## A table of density and lattice parameter a for crystals of the CsCl type

The following table collects density and lattice parameter a for 10 crystals of the CsCl type. These are calculated values, obtained with TPSS using VASP. The mean atomic mass follows from the formula alone, so it is not among the calculated results.

| crystal | mean atomic mass (u) | density (g/cm³) | a (Å) |
|---|---|---|---|
| TiFe | 51.86 | 6.85 | 2.93 |
| RuSi | 64.58 | 8.60 | 2.92 |
| NiGe | 65.66 | 8.56 | 2.94 |
| MgAg | 66.09 | 6.04 | 3.31 |
| LiAg | 57.41 | 6.23 | 3.13 |
| RbBr | 82.69 | 3.71 | 4.20 |
| LiBi | 107.96 | 7.80 | 3.58 |
| NaI | 74.95 | 3.75 | 4.05 |
| YRh | 95.91 | 8.03 | 3.41 |
| CsI | 129.91 | 4.25 | 4.67 |

- The lattice parameter a and the density tend to move in opposite directions: where the lattice parameter a is larger, the density is mostly lower.
- The tendency is not without exceptions. Compare LiBi with MgAg: the lattice parameter a of LiBi, 3.58 Å, is larger than the 3.31 Å of MgAg, and yet the density of LiBi, 7.80 g/cm³, is higher than that of MgAg, 6.04 g/cm³.
- Of all the crystals listed, RuSi has the highest density, at 8.60 g/cm³. The lowest density belongs to RbBr, at 3.71 g/cm³.